Here we look at 12 crystals of space group P-4. For each one, the formation energy, band gap and density were computed with PBEsol, using VASP, and the results are collected in the table.

```
crystal,formation energy (eV/atom),band gap (eV),density (g/cm³)
Na6AsPS8,-0.84,1.606,2.457
CuBSeS,-0.27,1.498,5.081
MgZn8SnO10,-1.54,0.701,5.523
Sr4MgCdSi4O14,-2.92,3.887,3.994
AlCuSeS,-0.71,1.376,4.260
Na3LiGa4S8,-0.97,2.721,2.884
La3Sc2Al2BiO12,-3.21,2.967,6.754
ZnSnSbAs,-0.06,0.000,5.646
TlCuSeS,-0.23,0.000,6.716
AlGa3In4N8,-0.39,0.576,6.368
AlGaAg2Se2S2,-0.56,1.046,4.948
InCuSeS,-0.46,0.000,5.364
```

The highest formation energy belongs to ZnSnSbAs (-0.06 eV/atom), the lowest to La3Sc2Al2BiO12 (-3.21 eV/atom). Sort the rows by formation energy and the band gap mostly drops as you go, so a higher formation energy usually means a smaller band gap. Not every pair follows this rule. CuBSeS has a higher formation energy than MgZn8SnO10 (-0.27 eV/atom against -1.54 eV/atom), yet its band gap is larger: 1.498 eV against 0.701 eV. Splitting the table helps here. Crystals that contain oxygen, 3 in all, average -2.56 eV/atom in formation energy, and the rest average -0.50 eV/atom.